The table below lists the distance to the site's neighbours and change in volume per atom I have calculated so far for 7 point defects in crystals that contain tin, using SevenNet-l3i5 in SevenNet 0.13.0.

```
crystal     crystal structure                      defect  mean distance to neighbours (Å)  change in volume (%)
SnO2                 P4_2/mnm  Sb-doped, cell of 24 atoms                           2.0828                  1.58
RbSn2P3O12                R-3  In-doped, cell of 36 atoms                           2.1611                  1.65
MnSnO3                    R3c  Bi-doped, cell of 40 atoms                           2.3198                  2.14
Hf2SnC               P6_3/mmc                      25% Zr                           2.3303                  0.97
Si4Ge5Sn                I-4m2                    12.5% Al                           2.5051                  1.26
Au2PdSn3                 R-3c                    16.7% Ga                           2.7283                 -2.80
SnPbTeSe                  R3m                      25% Bi                           3.1570                 -0.35
```

- I find the largest change in volume per atom for Bi-doped MnSnO3, at 2.14 %, and the smallest change in volume per atom for Au2PdSn3 with 16.7% Ga, at -2.80 %.
- Broadly, a crystal with a larger distance to the site's neighbours has a smaller change in volume per atom in these results.
- I note an exception in Bi-doped MnSnO3 compared with Sb-doped SnO2: its distance to the site's neighbours is larger (2.3198 Å versus 2.0828 Å), while its change in volume per atom is larger (2.14 % versus 1.58 %).
- I split the table: the mean change in volume per atom is 1.79 % for the 3 crystals that contain oxygen and -0.23 % for the remaining ones.